Computed values of transverse speed of sound, longitudinal speed of sound and shear modulus across crystals that contain silicon

The following table contains 10 crystals that contain silicon. For each, the transverse speed of sound, longitudinal speed of sound and shear modulus were computed with PBEsol in the unnamed plane-wave code.

| crystal | structure | transverse speed of sound (km/s) | longitudinal speed of sound (km/s) | shear modulus (GPa) |
|---|---|---|---|---|
| Si4SnC5 | I-4 | 6.10 | 9.83 | 159.6 |
| MoSiC2 | R3m | 4.30 | 8.15 | 99.2 |
| WMoSi2Ge2 | Amm2 | 4.26 | 6.77 | 171.3 |
| Nb2SiC | P-6m2 | 3.36 | 6.82 | 78.0 |
| AgSi2P3 | Cm | 3.33 | 6.35 | 41.3 |
| CuSiAsS | R3m | 3.10 | 5.70 | 42.4 |
| ZrHfSiB | P4/mmm | 3.05 | 5.54 | 72.6 |
| TiPtSiGe | Pmn2_1 | 2.71 | 5.15 | 66.8 |
| Cd2SiGeAs4 | I-4 | 2.39 | 4.42 | 30.6 |
| Th2SiGe | Pmc2_1 | 2.01 | 3.95 | 39.0 |

A higher shear modulus mostly goes together with a higher transverse speed of sound in this table. One departure from the trend concerns ZrHfSiB and AgSi2P3. With a shear modulus of 72.6 GPa, ZrHfSiB lies above AgSi2P3 at 41.3 GPa, but its transverse speed of sound, 3.05 km/s, is lower than that of AgSi2P3, 3.33 km/s. Dividing the table into the 3 crystals that contain carbon and the remainder gives mean shear moduli of 112.3 GPa and 66.3 GPa, respectively.